Below are 11 point defects in crystals that contain tellurium. For each one, the table shows the outward shift of the neighbours and defect formation energy that come out of our r2SCAN+D3(BJ) calculations in VASP 6.6.1.

```
crystal      crystal structure                                                defect  mean outward shift of neighbours (Å)  defect formation energy (eV)
Mo2TeSe3                  P3m1  Mo vacancy (next to 3 Se and 3 Te), cell of 23 atoms                                  -0.1                           4.0
Ga2TeSe                 P6_3mc                          Se vacancy, cell of 31 atoms                                  -0.1                           3.5
Pt5TeSe8S                 P3m1            Pt vacancy (site 2 of 5), cell of 44 atoms                                   0.1                           3.2
BiSbTe2Se                 P2/m                          Sb vacancy, cell of 29 atoms                                   0.1                           2.3
Bi4Te3S3                   R3m     Te-on-Bi antisite (site 3 of 4), cell of 30 atoms                                   0.0                           1.9
HfTe2                CdI2 type                          Te vacancy, cell of 26 atoms                                   0.3                           1.8
ScSb3Te4Se2                 Pm     Sb-on-Te antisite (site 1 of 4), cell of 30 atoms                                  -0.1                           0.8
Hf3Te3Se2S                P3m1                    Se-on-S antisite, cell of 36 atoms                                   0.0                           0.5
ZrHfTeSe3                 P3m1                   Hf-on-Zr antisite, cell of 24 atoms                                   0.0                           0.1
ZrHfTe2Se2               P-3m1                   Zr-on-Hf antisite, cell of 24 atoms                                   0.0                          -0.2
WMoTeS3                   P3m1                    Mo-on-W antisite, cell of 24 atoms                                   0.0                          -0.3
```

Sorting by outward shift of the neighbours doesn't sort the crystals by defect formation energy in any clear way. The Mo vacancy in Mo2TeSe3 has the highest defect formation energy in the table, 4.0 eV, and the Mo-on-W antisite in WMoTeS3 has the lowest, -0.3 eV. If we split the table, the 4 crystals that contain hafnium average 0.6 eV in defect formation energy, while the rest average 2.2 eV.

We treat all defects as neutral, and we take their energies for atoms exchanged with the pure elements.